# Films that contain hafnium: calculated surface energy and mean nearest-neighbour distance

For 8 films that contain hafnium, the table gives the surface energy and mean nearest-neighbour distance as we calculate them with SevenNet-l3i5, using SevenNet.

```
crystal           crystal structure    film  surface energy (J/m²)  mean nearest-neighbour distance (Å)
Hf2Au(001)                   I4/mmm   5.8 Å                  1.929                                2.916
HfSi(001)                      Pnma   7.8 Å                  2.120                                2.553
Zr2HfAl3Ni3(010)               Amm2  11.8 Å                  1.693                                2.534
HfNi2Si2(100)                I4/mmm   7.4 Å                  1.679                                2.366
HfN(001)                  rock salt  13.6 Å                  1.401                                2.209
Zr2HfN3(010)                   Immm   9.1 Å                  1.217                                2.196
ZrHfO4(100)                   I-4m2   8.0 Å                  0.887                                2.009
HfSiO4(110)                I4_1/amd   7.0 Å                  1.226                                1.730
```

We see mean nearest-neighbour distance and surface energy move together in most rows: a crystal with a larger mean nearest-neighbour distance usually has a higher surface energy. The tendency does not hold for Hf2Au(001) and HfSi(001). Although Hf2Au(001) has the larger mean nearest-neighbour distance of the two, 2.916 Å against 2.553 Å, its surface energy of 1.929 J/m² is lower than the 2.120 J/m² of HfSi(001). Hf2Au(001) has the largest mean nearest-neighbour distance in the table, 2.916 Å, and HfSiO4(110) has the smallest mean nearest-neighbour distance, 1.730 Å.